**Computed values of Poisson's ratio, density, longitudinal speed of sound and Young's modulus for crystals that contain oxygen**

Calculations with r2SCAN in the unnamed code were carried out for 6 crystals that contain oxygen, and the resulting Poisson's ratio, density, longitudinal speed of sound and Young's modulus are tabulated below.

\begin{tabular}{lrrrrr}
\hline
crystal & structure & Poisson's ratio & density (g/cm³) & longitudinal speed of sound (km/s) & Young's modulus (GPa) \\
\hline
BaPbO3 & cubic perovskite & 0.2519 & 8.2 & 5.12 & 179.67 \\
CdSnO3 & R3c & 0.3029 & 7.5 & 6.13 & 207.24 \\
AlGaIn2O6 & P-6m2 & 0.3059 & 6.3 & 7.18 & 236.15 \\
Ga2MoO6 & P4\_2/mnm & 0.2962 & 5.9 & 7.78 & 269.17 \\
Sc2AlBiO6 & R3 & 0.3225 & 5.9 & 6.75 & 185.62 \\
MgZnO2 & Cmmm & 0.3697 & 4.1 & 6.52 & 98.65 \\
\hline
\end{tabular}

The density ranges from 4.1 g/cm³ for MgZnO2 to 8.2 g/cm³ for BaPbO3. The density and the Poisson's ratio are seen to move in opposite directions in most cases, so that crystals with a higher density tend to show a lower Poisson's ratio. Exceptions do occur. For AlGaIn2O6, a density of 6.3 g/cm³ is found together with a Poisson's ratio of 0.3059, and for Ga2MoO6, a density of 5.9 g/cm³ together with a Poisson's ratio of 0.2962. Thus AlGaIn2O6 has the higher density, but its Poisson's ratio is higher.